## Crystals that contain silver: minimum direct gap, minimum optical phonon frequency, density and volume per atom

For 9 crystals that contain silver, the minimum direct gap, minimum optical phonon frequency, density and volume per atom shown below come from calculations with PBE, run in VASP 6.6.1.

```
crystal             minimum direct gap (eV)  min. optical phonon at Γ (cm⁻¹)  density (g/cm³)  volume per atom (Å³)
ScAlAg2O4 (P-3m1)                     2.211                             40.9              5.7                12.765
ScAgO2 (P6_3/mmc)                     2.588                             41.4              5.4                14.174
InAgS2 (I-42d)                        0.341                             34.7              4.7                25.228
AlAgSe2 (I-42d)                       1.106                             29.0              4.8                25.270
CuAg3Cl4 (P-43m)                      0.475                             27.1              4.3                25.525
NaAgS (I4/mmm)                        2.475                             15.5              3.2                28.448
Ag2SeBr6 (Fm-3m)                      0.992                            −78.9              4.8                29.639
BaNaAgSnSe4 (C2)                      1.069                             30.0              4.9                29.932
Cs2AgSbCl6 (Fm-3m)                    2.358                             22.5              3.7                31.786
```

ScAgO2 tops the list for minimum optical phonon frequency with 41.4 cm⁻¹, while Ag2SeBr6 comes last with −78.9 cm⁻¹. By and large, the higher the minimum optical phonon frequency, the smaller the volume per atom. BaNaAgSnSe4 and CuAg3Cl4 go against this tendency. BaNaAgSnSe4 has the higher minimum optical phonon frequency (30.0 cm⁻¹ against 27.1 cm⁻¹), yet its volume per atom is larger than that of CuAg3Cl4: 29.932 Å³ compared with 25.525 Å³. Among the 3 crystals that contain selenium, the mean minimum optical phonon frequency is −6.6 cm⁻¹. For all the others it is 30.4 cm⁻¹. Among the phonon frequencies listed, negative values mark imaginary frequencies, and those indicate that the structure is not stable in its present form.